# Point defects in crystals that contain silicon, calculated maximum gap near the Fermi level and defect formation energy

The 11 point defects in crystals that contain silicon in the table come with their maximum gap near the Fermi level and defect formation energy. These are PBEsol results from VASP.

```
crystal    crystal structure                                                                         defect  max. gap near the Fermi level (eV)  defect formation energy (eV)
TiSiO4                 F-43m                                            Si-on-Ti antisite, cell of 24 atoms                                3.68                         1.071
TiSiC2                   R3m                                               C interstitial, cell of 29 atoms                                0.47                         1.506
SiGe2                   Imm2                             Si-on-Ge antisite (next to 4 Ge), cell of 30 atoms                                0.51                        −0.003
Si2C3                  I-4m2                                      C vacancy (site 4 of 4), cell of 49 atoms                                0.70                         3.216
Si2PbC3               P6_3mc                                            Si-on-Pb antisite, cell of 36 atoms                                0.37                        −4.663
Zr2HfSiO8                I-4                                               O interstitial, cell of 25 atoms                                4.02                         2.060
Si3N4                   P31c                                     Si vacancy (site 1 of 2), cell of 27 atoms                                2.67                         9.949
ZnSiN2                   R3m  Zn-on-Si antisite, −1.2% biaxial strain in the (0001) plane, cell of 28 atoms                                1.41                         1.895
SiGe5                 C222_1                                            Ge-on-Si antisite, cell of 24 atoms                                0.21                         0.048
Si2CO6                    C2                                                    C vacancy, cell of 35 atoms                                4.72                        10.005
Si7Ge3                  Imm2                              Ge-on-Si antisite (site 4 of 4), cell of 30 atoms                                0.48                        −0.035
```

The C vacancy in Si2CO6 has the largest maximum gap near the Fermi level here (4.72 eV). The Ge-on-Si antisite in SiGe5 has the smallest (0.21 eV). On the whole, the maximum gap near the Fermi level is larger in crystals whose defect formation energy is higher. An example against the trend: the C vacancy in Si2C3 has a defect formation energy of 3.216 eV, the Si-on-Ti antisite in TiSiO4 one of 1.071 eV. The maximum gap near the Fermi level of the C vacancy in Si2C3 is 0.70 eV, which is smaller than 3.68 eV for the Si-on-Ti antisite in TiSiO4. The 3 crystals that contain oxygen have a mean maximum gap near the Fermi level of 4.14 eV. The others average 0.85 eV.